Using the unnamed code with r2SCAN+SOC, we computed the volume per atom and band gap of 7 crystals that contain zinc, and the table reports the results. The column for the mean atomic mass is derived from the formula rather than from the calculations.

\begin{tabular}{lrrr}
\hline
crystal & volume per atom (Å³) & mean atomic mass (u) & band gap (eV) \\
\hline
ZnSiP2 (I-42d) & 18.9 & 39 & 1.551 \\
ZnO (wurtzite) & 11.8 & 41 & 1.218 \\
Zn2CdO3 (Cmc2\_1) & 13.1 & 49 & 0.665 \\
ZnCdO2 (Cm) & 13.8 & 52 & 0.462 \\
ZnCd5O6 (P31m) & 15.4 & 60 & 0.210 \\
Ti4ZnPbN2 (P-6m2) & 14.0 & 62 & 0.000 \\
ZnAu (P4/nmm) & 16.1 & 131 & 0.000 \\
\hline
\end{tabular}

Sorting the crystals by volume per atom does not bring any clear order into their mean atomic masses. The volume per atom ranges from 11.8 Å³ for ZnO to 18.9 Å³ for ZnSiP2. A mean volume per atom of 13.5 Å³ is found for the 4 crystals that contain oxygen, compared with 16.3 Å³ for the rest.